**Computed Fermi velocity and density of states near the Fermi level for a set of crystals that contain ruthenium**

The following table summarises calculated Fermi velocity and density of states near the Fermi level for 10 crystals that contain ruthenium, obtained with PBEsol in CP2K. The crystal structures were not relaxed with the method used for the properties but, in a preceding step, with PBE. The mean atomic mass given in the table is not a calculated result but follows directly from the chemical formula.

```
crystal  structure  mean Fermi velocity (×10⁵ m/s)  DOS within 0.2 eV of the Fermi level (states/eV per atom)  mean atomic mass (u)
AlRu     CsCl type                            5.59                                                      0.796                  64.0
CoNiRu        Imm2                            2.41                                                      1.307                  72.9
CoCuRu2      P-6m2                            3.88                                                      0.932                  81.2
ZrCrRu2     P4/mmm                            1.83                                                      1.867                  86.3
ZrRu2Mo     P4/mmm                            3.11                                                      1.226                  97.3
ScHfRu2     P4/mmm                            5.97                                                      0.468                 106.4
TaNbRu2     P4/mmm                            4.03                                                      0.852                 119.0
ZrRu2W      P4/mmm                            3.44                                                      0.980                 119.3
IrRu        P4/mmm                            6.77                                                      0.920                 146.6
IrRu       WC type                            5.51                                                      0.886                 146.6
```

Sorting the crystals by density of states near the Fermi level reveals a general tendency for the Fermi velocity to be lower where the density of states near the Fermi level is higher. A counterexample is provided by IrRu (P4/mmm), whose density of states near the Fermi level of 0.920 states/eV per atom is higher than the 0.796 states/eV per atom of AlRu, while its Fermi velocity of 6.77 ×10⁵ m/s is higher than that of AlRu, which is 5.59 ×10⁵ m/s. Averaged over the 3 crystals that contain zirconium, the density of states near the Fermi level is 1.358 states/eV per atom, compared with 0.880 states/eV per atom for the others.